## Band gap, ionisation energy and electron affinity of films with (010) faces

Here 6 films with (010) faces appear with their band gap, ionisation energy and electron affinity, each computed with PBEsol using CP2K 2026.2. We take the crystal structures from an earlier relaxation with HSE06.

```
crystal,crystal structure,film,band gap (eV),ionisation energy (eV),electron affinity (eV)
HfO2(010),Pnma,9.9 Å,3.846,7.40,3.56
CdGeN2(010),Pna2_1,10.3 Å,0.995,5.75,4.75
SrZnO2(010),Pnma,6.6 Å,1.771,5.04,3.27
Ba3MoO6(010),C2/m,6.0 Å,2.635,4.39,1.76
Sr2ZnBiP(010),P2_1/m,8.9 Å,0.795,4.04,3.25
La2SeNF(010),C2/m,8.1 Å,1.867,3.94,2.08
```

In most pairs of crystals, the one with the higher ionisation energy also has the larger electron affinity. HfO2(010) breaks the pattern relative to CdGeN2(010). Its ionisation energy is higher (7.40 eV against 5.75 eV), and still its electron affinity is smaller (3.56 eV against 4.75 eV). The electron affinity peaks at 4.75 eV for CdGeN2(010) and bottoms out at 1.76 eV for Ba3MoO6(010).